### Calculated volume per atom, maximum zone-centre phonon frequency without LO shift and shear modulus for crystals that contain arsenic

Each of the 8 crystals that contain arsenic in the table was calculated with PET-OMat-S in UPET, and the columns give the volume per atom, maximum zone-centre phonon frequency without LO shift and shear modulus that came out.

```
crystal           volume per atom (Å³)  max. phonon at Γ, no LO shift (cm⁻¹)  shear modulus (GPa)
TaNbSbAs (Pc)                     19.7                                282.64                   71
AlB2Sb2As (P3m1)                  20.2                                598.12                   60
Hf3As4 (I-43d)                    19.3                                197.65                   50
GaInAsP (Pmn2_1)                  25.1                                333.76                   33
Ga2In4As5N (C2)                   24.9                                430.33                   29
Al2In2SbAs3 (Pm)                  28.0                                337.93                   29
AlInBiAs (Pmm2)                   31.3                                293.38                   21
AlInAuAs3 (Cm)                    26.0                                316.79                    8
```

For this set of crystals there is no obvious connection between the volume per atom and the maximum zone-centre phonon frequency without LO shift. The highest maximum zone-centre phonon frequency without LO shift belongs to AlB2Sb2As (598.12 cm⁻¹), the lowest maximum zone-centre phonon frequency without LO shift to Hf3As4 (197.65 cm⁻¹).